### Calculated effective electron mass, volume per atom and band gap of crystals of 5 elements

Using SIESTA with vdW-DF-cx, we calculated the effective electron mass, volume per atom and band gap of 12 crystals of 5 elements. Here are the numbers.

| crystal | electron mass (mₑ) | volume per atom (Å³) | band gap (eV) |
|---|---|---|---|
| MgZnAl2Ga2O8 (Imm2) | 0.291 | 10.205 | 3.40 |
| Mg2Zn2SiSnO8 (Imm2) | 0.267 | 10.789 | 1.79 |
| ScAlGaInO6 (R3) | 0.324 | 10.815 | 3.00 |
| HfZn4Si2GeN8 (P1) | 0.302 | 11.435 | 2.58 |
| Zn4Si2GeSnN8 (P1) | 0.225 | 11.469 | 1.94 |
| CdAgHCO3 (P-6m2) | 0.356 | 11.998 | 1.63 |
| LaYAg2W4O16 (C2) | 1.231 | 13.163 | 2.70 |
| KCdHCO3 (P-6m2) | 0.337 | 13.249 | 1.40 |
| RbCdHCO3 (P-6m2) | 0.324 | 14.189 | 1.10 |
| CsCdHCO3 (P-6m2) | 0.322 | 15.471 | 0.84 |
| Zn3Cd3Te2Se2S2 (Pc) | 0.089 | 26.494 | 0.78 |
| Zn3Cd3Te2Se2S2 (Pm) | 0.088 | 26.558 | 0.64 |

- The largest volume per atom in the table belongs to Zn3Cd3Te2Se2S2 (Pm) (26.558 Å³), and the smallest to MgZnAl2Ga2O8 (10.205 Å³).
- There is a tendency for a larger band gap to come with a smaller volume per atom, with some exceptions.
- One exception is LaYAg2W4O16 compared with Mg2Zn2SiSnO8: LaYAg2W4O16 has the larger band gap of the two (2.70 eV against 1.79 eV), yet its volume per atom is larger (13.163 Å³ against 10.789 Å³).
- The 6 crystals that contain cadmium have a mean volume per atom of 17.993 Å³, compared with 11.313 Å³ for the others.
- For the series KCdHCO3 13.249 Å³, RbCdHCO3 14.189 Å³, CsCdHCO3 15.471 Å³, replacing the element with the next one down the group raises the volume per atom every time.